**A table of mean nearest-neighbour distance and minimum direct gap for crystals of space group Cmc2_1**

For 14 crystals of space group Cmc2_1, we calculate the mean nearest-neighbour distance and minimum direct gap with r2SCAN+D3(BJ), running the calculations in VASP 6.6.1, and collect the results in the table below. Unlike the other columns, the mean atomic mass needs no calculation beyond the formula itself.

```
crystal   mean nearest-neighbour distance (Å)  minimum direct gap (eV)  mean atomic mass (u)
H2O                                     0.996                    6.390                     6
HCl                                     1.301                    6.484                    18
AlHO2                                   1.435                    6.345                    15
HBr                                     1.450                    5.261                    40
ScHO2                                   1.536                    4.989                    19
GaInO3                                  1.917                    2.222                    47
SiP                                     2.256                    1.530                    30
GaInS3                                  2.327                    2.419                    56
GaInSeS2                                2.353                    2.098                    66
In2S3                                   2.480                    1.852                    65
GaInTe3                                 2.676                    0.913                   113
ZrGeTe4                                 2.732                    0.557                   112
In2Te5                                  2.814                    1.171                   124
In2Te3                                  2.814                    0.682                   122
```

Where the mean nearest-neighbour distance is larger, the mean atomic mass tends to be higher too. With a mean nearest-neighbour distance of 1.435 Å, AlHO2 outranks HCl at 1.301 Å. Its mean atomic mass, however, comes out lower: 15 u for AlHO2 against 18 u for HCl.